### Calculated Young's modulus and Debye temperature for crystals that contain selenium

This report covers 14 crystals that contain selenium. Their Young's modulus and Debye temperature were obtained from SevenNet-0 calculations carried out with SevenNet.

```
crystal	structure	Young's modulus (GPa)	elastic Debye temperature (K)
La4SeSO4	P2/m	108.67	323.1
Rb2PbSeSO6	R-3m	25.43	179.1
CuAg2SeC3S2N3	Cm	10.76	132.5
Cs4Ga3BSe12	P1	6.32	77.1
In2TeSe	P4/mmm	33.17	151.9
AlCuSe2	Pmn2_1	54.71	249.8
Pb2TeSe	P4/mmm	54.58	170.5
Ag2HgSiTe2SeO	Cm	20.00	122.0
NaY3TeSeS3	P-6	14.01	132.4
Sn6Te5Se	C2/m	52.65	191.0
ZnCd3Te2Se2	P3m1	30.81	153.6
Zn3TeSeS	P3m1	50.44	224.5
Ni2SeS	P3m1	29.36	178.1
Ca3MgSe4	Pm-3m	67.11	297.8
```

La4SeSO4 has the highest Young's modulus in the table, at 108.67 GPa, and Cs4Ga3BSe12 has the lowest Young's modulus, at 6.32 GPa. A higher Debye temperature is usually found in the crystals with a higher Young's modulus, although not in every case. The tendency does not hold for In2TeSe and Rb2PbSeSO6. The Young's modulus of In2TeSe is higher, 33.17 GPa compared with 25.43 GPa, but its Debye temperature, 151.9 K, is lower than that of Rb2PbSeSO6, 179.1 K.